### Table of density of states near the Fermi level, formation energy and volume per atom for crystals of space group R3m

r2SCAN calculations in the unnamed code supplied the density of states near the Fermi level, formation energy and volume per atom of the 21 crystals of space group R3m in the following table.

| crystal | DOS within 0.2 eV of the Fermi level (states/eV per atom) | formation energy (eV/atom) | volume per atom (Å³) |
|---|---|---|---|
| Fe4CoNi3 | 0.9 | 0.0100 | 11.28 |
| CoNi3Cu4 | 0.7 | 0.0516 | 11.01 |
| TiMoC | 0.7 | −0.4844 | 12.69 |
| SnTeS | 0.6 | −0.0029 | 27.95 |
| TiAgS2 | 0.6 | −1.0177 | 17.64 |
| InBiSbAs | 0.6 | 0.0859 | 27.62 |
| Sr2HgPt | 0.5 | −0.5884 | 36.37 |
| TiWPC | 0.5 | −0.5775 | 12.73 |
| CoNiPtSi3 | 0.5 | −0.3261 | 13.47 |
| Ti2GaN | 0.4 | −1.3055 | 12.91 |
| ZrAgS2 | 0.4 | −1.1625 | 19.49 |
| Zr2HfNb2N5 | 0.3 | −1.6115 | 11.42 |
| BaNb3O6 | 0.3 | −2.3855 | 12.42 |
| Hf2Si3Sn2C3 | 0.3 | 0.2486 | 16.35 |
| TaNbCN | 0.3 | −0.9556 | 11.03 |
| Au2BiCl | 0.3 | 0.0512 | 27.62 |
| HgGeSnO | 0.1 | −0.2006 | 23.93 |
| Cu2HN | 0.1 | 0.5606 | 9.60 |
| Si7Pb | 0.1 | 0.1799 | 22.17 |
| Si7C | 0.0 | 0.2245 | 17.69 |
| Ga3InBAs5 | 0.0 | −0.2084 | 22.06 |

Whether the formation energy is high or low tells little about the volume per atom of these crystals. With nearly equal formation energy, −0.5884 eV/atom for Sr2HgPt and −0.5775 eV/atom for TiWPC, the two crystals differ clearly in volume per atom: 36.37 Å³ against 12.73 Å³. The volume per atom ranges from 9.60 Å³ for Cu2HN to 36.37 Å³ for Sr2HgPt. The 4 crystals that contain nitrogen have a mean volume per atom of 11.24 Å³, the remainder one of 19.56 Å³.